Longitudinal speed of sound, elastic constant C44 and mean nearest-neighbour distance of crystals of space group F-43m

Each row holds one of 11 crystals of space group F-43m, together with its longitudinal speed of sound, elastic constant C44 and mean nearest-neighbour distance. The values come from PET-MAD-S 1.6 calculations run in UPET.

| crystal | longitudinal speed of sound (km/s) | C44 (GPa) | mean nearest-neighbour distance (Å) |
|---|---|---|---|
| ZrHfAl4 | 6.4 | 92.8 | 2.7822 |
| HfTiAl4 | 6.5 | 92.5 | 2.7382 |
| MgZrAlIr | 5.1 | 86.3 | 2.7930 |
| TiCu4Pt | 4.9 | 73.5 | 2.5130 |
| Zn4WO7 | 5.8 | 56.4 | 1.9148 |
| In5AuS8 | 4.4 | 33.2 | 2.5162 |
| Ta4AlTe4Se4 | 3.1 | 22.2 | 2.5505 |
| Na2CdSi | 4.1 | 19.7 | 2.9834 |
| CsNaGeF6 | 3.4 | 15.2 | 2.0156 |
| CsNaGeCl6 | 3.4 | 7.2 | 2.5173 |
| CsNaGeBr6 | 2.5 | 4.6 | 2.6968 |

A higher elastic constant C44 usually goes with a higher longitudinal speed of sound in this table, with some exceptions. For Ta4AlTe4Se4 and CsNaGeF6 the tendency is reversed: elastic constant C44 22.2 GPa against 15.2 GPa, longitudinal speed of sound 3.1 km/s against 3.4 km/s, so Ta4AlTe4Se4 has the higher elastic constant C44 but the lower longitudinal speed of sound. A mean longitudinal speed of sound of 3.1 km/s is found for the 3 crystals that contain germanium, and one of 5.0 km/s for all others. At the top end of the longitudinal speed of sound range stands HfTiAl4 with 6.5 km/s. The bottom end is CsNaGeBr6 with 2.5 km/s.